## Volume per atom, minimum direct gap and effective electron mass for a set of crystals with the cubic perovskite structure

We calculate the volume per atom, minimum direct gap and effective electron mass of 9 crystals with the cubic perovskite structure. We use optB88-vdW and run the calculations in CP2K. The table below shows the results.

```
crystal  volume per atom (Å³)  minimum direct gap (eV)  electron mass (mₑ)
CsCaF3                   18.8                     7.15               0.448
CsCdF3                   18.6                     4.32               0.408
SrHfO3                   13.9                     4.28               0.478
SrZrO3                   14.5                     3.66               0.495
BaZrO3                   15.2                     3.40               0.485
CsHgF3                   20.0                     2.57               0.326
SrTiO3                   12.2                     2.18               0.570
CsPbCl3                  36.8                     2.14               0.274
CsGeCl3                  29.9                     1.09               0.194
```

As a rule, a larger effective electron mass comes with a smaller volume per atom. The rule is a tendency, not a law. An exception is CsCaF3 against CsCdF3. Its effective electron mass is larger (0.448 mₑ against 0.408 mₑ), yet its volume per atom is larger (18.8 Å³ against 18.6 Å³). The series SrTiO3 12.2 Å³, SrZrO3 14.5 Å³, SrHfO3 13.9 Å³ changes one element down a group. The volume per atom rises at some steps and falls at others.